The table below lists the minimum direct gap and electron affinity of 8 films that contain oxygen, as calculated with LDA in the unnamed plane-wave code.

| crystal | crystal structure | film | minimum direct gap (eV) | electron affinity (eV) |
|---|---|---|---|---|
| Ga2O3(001) | C2/m | 11.2 Å | 1.3 | 5.79 |
| GaCuO2(10-10) | P6_3/mmc | 12.7 Å | 1.3 | 4.48 |
| Sr2HfSnO6(100) | I4/m | 8.5 Å | 2.6 | 3.71 |
| SiO2(101) | rutile | 9.0 Å | 3.1 | 4.20 |
| SiGeN2O(100) | P2_1 | 14.3 Å | 3.2 | 3.90 |
| LaYO3(001) | C2/m | 11.4 Å | 3.6 | 1.78 |
| LuTaO4(010) | Pc | 15.1 Å | 3.7 | 3.96 |
| HfO2(100) | P4_2/nmc | 14.1 Å | 3.8 | 2.25 |

For most pairs of crystals in the table, the one whose minimum direct gap is larger has the smaller electron affinity. The comparison between LuTaO4(010) and Sr2HfSnO6(100) departs from this pattern, since LuTaO4(010) has the larger minimum direct gap, 3.7 eV against 2.6 eV, while its electron affinity is larger, 3.96 eV against 3.71 eV.